Calculations with r2SCAN+D3(BJ), carried out in the unnamed code, provide the density of states near the Fermi level, change in volume per atom and distance to the site's neighbours of the 8 point defects in crystals that contain nitrogen listed in the table below.

```json
[
  {"crystal": "YSc4N5", "crystal structure": "I4/mmm", "defect": "Zr-doped, cell of 50 atoms", "DOS within 0.4 eV of the Fermi level (states/eV per atom)": 0.071, "change in volume (%)": -1.15, "mean distance to neighbours (Å)": 2.2300},
  {"crystal": "Zr2Hf2NbN5", "crystal structure": "R3m", "defect": "O-doped, cell of 40 atoms", "DOS within 0.4 eV of the Fermi level (states/eV per atom)": 0.298, "change in volume (%)": 0.24, "mean distance to neighbours (Å)": 2.3591},
  {"crystal": "Nb4N5", "crystal structure": "I4/m", "defect": "O-doped, cell of 36 atoms", "DOS within 0.4 eV of the Fermi level (states/eV per atom)": 0.235, "change in volume (%)": 0.25, "mean distance to neighbours (Å)": 2.2587},
  {"crystal": "ZrHf3Nb4N8", "crystal structure": "P-6m2", "defect": "B-doped, cell of 32 atoms", "DOS within 0.4 eV of the Fermi level (states/eV per atom)": 0.357, "change in volume (%)": 0.96, "mean distance to neighbours (Å)": 2.2399},
  {"crystal": "MoN", "crystal structure": "WC type", "defect": "S-doped, cell of 36 atoms", "DOS within 0.4 eV of the Fermi level (states/eV per atom)": 0.522, "change in volume (%)": 2.54, "mean distance to neighbours (Å)": 2.3131},
  {"crystal": "TiTaCN", "crystal structure": "R3m", "defect": "Bi-doped, cell of 52 atoms", "DOS within 0.4 eV of the Fermi level (states/eV per atom)": 0.309, "change in volume (%)": 2.56, "mean distance to neighbours (Å)": 2.3176},
  {"crystal": "HfTiN2", "crystal structure": "C2", "defect": "16.7% Bi", "DOS within 0.4 eV of the Fermi level (states/eV per atom)": 0.406, "change in volume (%)": 3.63, "mean distance to neighbours (Å)": 2.3506},
  {"crystal": "Hf2Ti3CN4", "crystal structure": "R-3m", "defect": "25% B", "DOS within 0.4 eV of the Fermi level (states/eV per atom)": 0.340, "change in volume (%)": 3.73, "mean distance to neighbours (Å)": 2.2807}
]
```

The change in volume per atom ranges from −1.15 % for Zr-doped YSc4N5 to 3.73 % for Hf2Ti3CN4 with 25% B. As a general tendency, rather than a rule, the crystals with a higher density of states near the Fermi level are also those with a larger change in volume per atom. Compared with Hf2Ti3CN4 with 25% B, S-doped MoN has the higher density of states near the Fermi level (0.522 states/eV per atom against 0.340 states/eV per atom) and nevertheless the smaller change in volume per atom (2.54 % against 3.73 %), contrary to the tendency. The 3 crystals that contain titanium have a mean change in volume per atom of 3.31 %, against 0.57 % for the remaining crystals.